Calculated values of the volume per atom and band gap for 8 crystals that contain zinc are collected in the table. The calculations used PBE in VASP 6.6.1.

<table>
<tr><th>crystal</th><th>structure</th><th>volume per atom (Å³)</th><th>band gap (eV)</th></tr>
<tr><td>Sr2ZnReO6</td><td>Fm-3m</td><td>12.923</td><td>0.0</td></tr>
<tr><td>Zn3AlGa4</td><td>Imm2</td><td>18.469</td><td>0.0</td></tr>
<tr><td>Zn5TeSe2S2</td><td>R3m</td><td>23.328</td><td>0.2</td></tr>
<tr><td>MgZnGe2O4</td><td>Pm</td><td>16.423</td><td>2.2</td></tr>
<tr><td>Mg3ZnTe4</td><td>P-43m</td><td>33.206</td><td>1.8</td></tr>
<tr><td>Mn2ZnAg</td><td>P4/mmm</td><td>15.098</td><td>0.0</td></tr>
<tr><td>MgZnTe2</td><td>Pmc2_1</td><td>32.015</td><td>1.5</td></tr>
<tr><td>Mg3ZnO4</td><td>C2/c</td><td>9.732</td><td>3.1</td></tr>
</table>

No clear connection between band gap and volume per atom appears among the crystals listed. The 4 crystals that contain magnesium have a mean band gap of 2.1 eV. For the others, the mean is 0.1 eV.

Keep in mind that PBE usually gives band gaps smaller than those measured.